### Calculation of maximum shift of a host atom and density of states near the Fermi level for point defects in crystals that contain tin

For 13 point defects in crystals that contain tin, the maximum shift of a host atom and density of states near the Fermi level were calculated with r2SCAN using VASP, and the values are given below.

```
crystal    crystal structure                                                defect  max. shift of a host atom (Å)  DOS within 0.4 eV of the Fermi level (states/eV per atom)
Si2GeSnC2                 Cm                   Sn-on-Ge antisite, cell of 36 atoms                           0.14                                                       0.08
Si3Ge3SnC               Pmm2                   Si-on-Sn antisite, cell of 32 atoms                           0.18                                                       0.11
Si3GeSnC3               P3m1                   Sn-on-Ge antisite, cell of 32 atoms                           0.47                                                       0.13
GeSn                   P-3m1  Ge vacancy (next to 1 Ge and 3 Sn), cell of 31 atoms                           0.57                                                       0.16
Si3Sn                  P-6m2  Si vacancy (next to 1 Si and 3 Sn), cell of 31 atoms                           0.40                                                       0.17
Ge2Sn5C3                P3m1            Sn vacancy (site 5 of 5), cell of 29 atoms                           2.33                                                       0.18
Si2Ge3Sn                P3m1            Si vacancy (site 2 of 2), cell of 23 atoms                           0.34                                                       0.18
CdSnB4                  Pmmm                      N interstitial, cell of 25 atoms                           0.27                                                       0.20
CdSn2Te3               P-3m1                     Cd interstitial, cell of 25 atoms                           1.28                                                       0.22
CdSnPbTe3               P3m1                     Pb interstitial, cell of 25 atoms                           2.94                                                       0.25
Si4GeSn3               P-43m                     Sn interstitial, cell of 33 atoms                           2.70                                                       0.27
SnAs               rock salt                      H interstitial, cell of 33 atoms                           0.32                                                       0.32
GaSnTe2               P4/mmm                          Sn vacancy, cell of 31 atoms                           0.06                                                       0.46
```

The maximum shift of a host atom does not follow the density of states near the Fermi level in any clear way here.